Computed electron affinity, ionisation energy and band gap for a set of single layers that contain iodine

For 9 single layers that contain iodine, the electron affinity, ionisation energy and band gap are given in the following table. The values were obtained from calculations with LDA in GPAW 26.7.0. The structures were not relaxed in these calculations. They had already been relaxed with rev-vdW-DF2.

| crystal | electron affinity (eV) | ionisation energy (eV) | band gap (eV) |
|---|---|---|---|
| LiAgReI6 | 5.570 | 5.8 | 0.2 |
| TiMnI6 | 5.386 | 5.7 | 0.3 |
| TlAuI4 | 5.317 | 5.9 | 0.6 |
| Na2ReI6 | 5.500 | 6.1 | 0.6 |
| MnI2 | 4.750 | 5.5 | 0.8 |
| Ge2IN | 4.525 | 5.4 | 0.8 |
| Sn2SbS2I3 | 4.374 | 5.5 | 1.1 |
| BiIO | 5.075 | 6.5 | 1.4 |
| PbI2 | 3.805 | 6.3 | 2.5 |

Of all crystals in the table, BiIO has the highest ionisation energy, 6.5 eV, while Ge2IN has the lowest ionisation energy, 5.4 eV. No clear relation between band gap and ionisation energy can be seen in this table.